For 9 crystals of space group R-3m, we calculate the band gaps with G0W0@PBEsol, running the calculations in VASP 6.6.1, and collect the results in the table below. A prior relaxation with PBE+D3(BJ) fixes the crystal structures used here. Unlike the other columns, the mean atomic mass needs no calculation beyond the formula itself.

\begin{tabular}{lrr}
\hline
crystal & band gap (eV) & mean atomic mass (u) \\
\hline
Bi2Te3 & 0.45 & 160.2 \\
Bi2Se3 & 0.41 & 131.0 \\
Sb2TeSe2 & 0.32 & 105.8 \\
Bi2S3 & 0.89 & 102.8 \\
MgI2 & 4.81 & 92.7 \\
Sb2S3 & 0.39 & 67.9 \\
MgBr2 & 6.50 & 61.4 \\
ZnCl2 & 6.21 & 45.4 \\
MgCl2 & 8.07 & 31.7 \\
\hline
\end{tabular}

The table shows an opposing tendency: a higher mean atomic mass usually goes with a smaller band gap. The trend does not hold for Bi2Te3 and Sb2TeSe2. The mean atomic mass of Bi2Te3 (160.2 u) exceeds that of Sb2TeSe2 (105.8 u), while the band gap of Bi2Te3 (0.45 eV) is larger than the 0.32 eV of Sb2TeSe2.

Another exception involves Bi2S3 and Sb2S3. The mean atomic mass of Bi2S3 is higher, at 102.8 u compared with 67.9 u, but its band gap is larger: 0.89 eV versus 0.39 eV. The band gap ranges from 0.32 eV for Sb2TeSe2 up to 8.07 eV for MgCl2. Moving one element down its group does not shift the band gap in a single direction: Bi2S3 0.89 eV, Bi2Se3 0.41 eV, Bi2Te3 0.45 eV. Among the crystals, 3 contain magnesium. Their mean band gap is 6.46 eV, against 1.45 eV for all the others.